The table below lists the outward shift of the neighbours and maximum shift of a host atom of 6 point defects in crystals that contain oxygen, all calculated with PBE+D3(BJ) in the unnamed plane-wave code.

| crystal | crystal structure | defect | mean outward shift of neighbours (Å) | max. shift of a host atom (Å) |
|---|---|---|---|---|
| LiHO | P4/nmm | Li vacancy, cell of 47 atoms | 0.17 | 0.33 |
| ZnSn3O4 | Pmm2 | Zn-on-Sn antisite (site 2 of 2), cell of 32 atoms | 0.03 | 0.04 |
| Bi2SO5 | Aem2 | Bi vacancy (5-fold site), cell of 31 atoms | 0.11 | 0.59 |
| SnO | P4/nmm | O vacancy, +1.2% biaxial strain in the (001) plane, cell of 31 atoms | -0.04 | 0.04 |
| NiO2 | P-3m1 | Ni vacancy, cell of 26 atoms | 0.11 | 0.12 |
| NbWO4 | P-6m2 | O vacancy (next to 3 Nb), cell of 23 atoms | 0.00 | 0.05 |

The outward shifts of the neighbours and maximum shifts of a host atom broadly follow each other: where the outward shift of the neighbours is larger, the maximum shift of a host atom is mostly larger too. The Li vacancy in LiHO and the Bi vacancy in Bi2SO5 run counter to this tendency. The Li vacancy in LiHO has the larger outward shift of the neighbours of the two, 0.17 Å against 0.11 Å, but a smaller maximum shift of a host atom, 0.33 Å against 0.59 Å. Among the crystals listed, the Li vacancy in LiHO has the largest outward shift of the neighbours, at 0.17 Å, while the O vacancy in SnO has the smallest, at -0.04 Å.